For each of 10 crystals of space group Pmm2, the density and Fermi velocity given in the table were obtained from PBE calculations carried out with GPAW 26.7.0.

| crystal | density (g/cm³) | mean Fermi velocity (×10⁵ m/s) |
|---|---|---|
| CdAg2Pb | 10.05 | 8.83 |
| Na3Sb | 2.74 | 6.47 |
| SiSn2C | 5.37 | 6.01 |
| TiWGe2 | 9.83 | 5.60 |
| GaSbAsP | 4.51 | 5.20 |
| AlBSbP | 4.08 | 4.80 |
| Al2CoNi | 5.72 | 3.05 |
| Zr2TeN | 7.33 | 2.90 |
| NiCu2Ru | 9.67 | 2.24 |
| Ti2BrN | 5.49 | 2.21 |

The data do not indicate a systematic dependence of the density on the Fermi velocity. Of all entries, CdAg2Pb has the highest density and Na3Sb the lowest density, at 10.05 g/cm³ and 2.74 g/cm³ respectively.